For each of 13 crystals with the spinel structure, the table gives the formation energy, lattice parameter a and density, computed with PET-OMat-S using the UPET 0.3.1 code.

| crystal | formation energy (eV/atom) | a (Å) | density (g/cm³) |
|---|---|---|---|
| Cr2AgTe4 | -0.2097 | 11.502 | 6.305 |
| Mn2ZnTe4 | -0.2525 | 11.513 | 5.969 |
| CuIr2S4 | -0.3757 | 9.922 | 7.837 |
| Fe2NiS4 | -0.4351 | 9.407 | 4.766 |
| CuRh2S4 | -0.4608 | 9.857 | 5.515 |
| NiRh2S4 | -0.4782 | 9.718 | 5.684 |
| MgIn2Se4 | -0.7077 | 11.459 | 5.031 |
| CaCr2S4 | -1.0174 | 10.552 | 3.079 |
| ZnAl2S4 | -1.0248 | 10.084 | 3.207 |
| Sc2NiSe4 | -1.1618 | 10.919 | 4.740 |
| Ti2CuS4 | -1.1629 | 10.013 | 3.805 |
| CaAl2S4 | -1.2559 | 10.605 | 2.475 |
| Sc2MnSe4 | -1.3438 | 11.150 | 4.415 |

The lattice parameter a spans the range from 9.407 Å for Fe2NiS4 to 11.513 Å for Mn2ZnTe4. Plotting the lattice parameter a against the density for these crystals would give a scatter with no clear trend. Among the 8 crystals that contain sulfur, the mean lattice parameter a comes to 10.020 Å, whereas the other crystals average 11.309 Å.